**Calculated mean nearest-neighbour distance, density of states near the Fermi level and formation energy for crystals that contain copper**

This table covers mean nearest-neighbour distance, density of states near the Fermi level and formation energy for 18 crystals that contain copper. The numbers come from calculations. They were run in the unnamed code with PBE. The mean atomic mass comes straight from the chemical formula. It is not part of the calculations.

```
crystal         structure  mean nearest-neighbour distance (Å)  mean atomic mass (u)  DOS within 0.2 eV of the Fermi level (states/eV per atom)  formation energy (eV/atom)
CuAuPd2Sn2          P-3m1                               2.7453                 118.5                                                        0.3                      −0.244
CuBiO2               P4mm                               2.1282                  76.1                                                        0.2                      −0.679
Al2Cu        antifluorite                               2.5043                  39.2                                                        0.3                      −0.191
CuAu            CsCl type                               2.6889                 130.3                                                        0.3                      −0.042
Cu2AgF4              Cmmm                               2.0409                  44.4                                                        0.5                      −1.145
Al2CuIr              Cmme                               2.5634                  77.4                                                        0.1                      −0.661
MnAl2Cu            P4/mmm                               2.5931                  43.1                                                        0.4                      −0.251
Cd2CuSnO4            P4mm                               2.1250                  58.9                                                        0.1                      −0.790
NiCu3Au2Sn2            Pm                               2.6861                 110.1                                                        0.4                      −0.034
Cu5Sn3              P-6m2                               2.6157                  84.2                                                        0.3                       0.134
CoCuSi4              R-3m                               2.3289                  39.1                                                        0.3                      −0.159
Ni2CuSn           Heusler                               2.5945                  74.9                                                        0.6                      −0.124
InCuAgSn               Pm                               2.7149                 101.2                                                        0.4                       0.061
Cu2Sb              P4/nmm                               2.6157                  83.0                                                        0.3                       0.022
CuPdSn8              C222                               2.8097                 112.0                                                        0.4                      −0.101
CdCu2SnO4           P-3m1                               1.9197                  52.8                                                        0.5                      −0.772
CuAu2Sb2           I4/mmm                               2.9037                 140.2                                                        0.5                       0.280
CuAu6                R-3m                               2.8141                 177.9                                                        0.3                      −0.002
```

CuAu2Sb2 has the largest mean nearest-neighbour distance in the table, at 2.9037 Å. CdCu2SnO4 has the smallest, at 1.9197 Å. There is a trend here. Where the mean nearest-neighbour distance is larger, the mean atomic mass is mostly higher as well. Not every pair fits. MnAl2Cu has the larger mean nearest-neighbour distance, 2.5931 Å compared with 2.1282 Å for CuBiO2. Its mean atomic mass, 43.1 u, is lower than the 76.1 u of CuBiO2. CuPdSn8 and CuAu6 are close in mean nearest-neighbour distance, with 2.8097 Å and 2.8141 Å. They differ clearly in mean atomic mass. The values are 112.0 u and 177.9 u. A calculated result says nothing about synthesis. Some of these crystals have only been predicted.